Below are 13 films with (001) faces with their electron affinity and ionisation energy, as calculated in VASP with r2SCAN+rVV10. Before these calculations, all structures were relaxed with PBEsol.

```
crystal         crystal structure                     film  electron affinity (eV)  ionisation energy (eV)
BaLa2HfO6(001)                  –   9 Å, La at the surface                   0.778                    4.13
CrO2(001)                       –    7 Å, O at the surface                   6.331                    6.44
Bi2O3(001)                P-42_1c                    5.5 Å                   3.903                    6.71
RbSO2F(001)                P2_1/m                   20.4 Å                   2.120                    6.56
NaAgCl2(001)                    –  11 Å, Na at the surface                   2.522                    4.83
SrZrO3(001)                  Pnma                    8.6 Å                   1.980                    6.07
Ge(001)                   diamond          7.1 Å, H-capped                   3.285                    5.11
Fe3NiSi4(001)                   –   9 Å, Ni at the surface                   4.641                    4.76
Al2Ge2O7(001)                C2/c                    4.6 Å                   3.032                    6.96
PbSe(001)               rock salt                    9.2 Å                   3.583                    4.54
TaSeN(001)                 P2_1/c                    8.4 Å                   5.786                    5.83
PbS(001)                rock salt                   17.7 Å                   3.275                    4.51
PdSbSe(001)                 P2_13                    6.3 Å                   4.825                    4.91
```

We see no clear connection between the ionisation energy and the electron affinity here. NaAgCl2(001) and PdSbSe(001) are a good example that a similar ionisation energy does not mean a similar electron affinity: 4.83 eV and 4.91 eV, but 2.522 eV and 4.825 eV.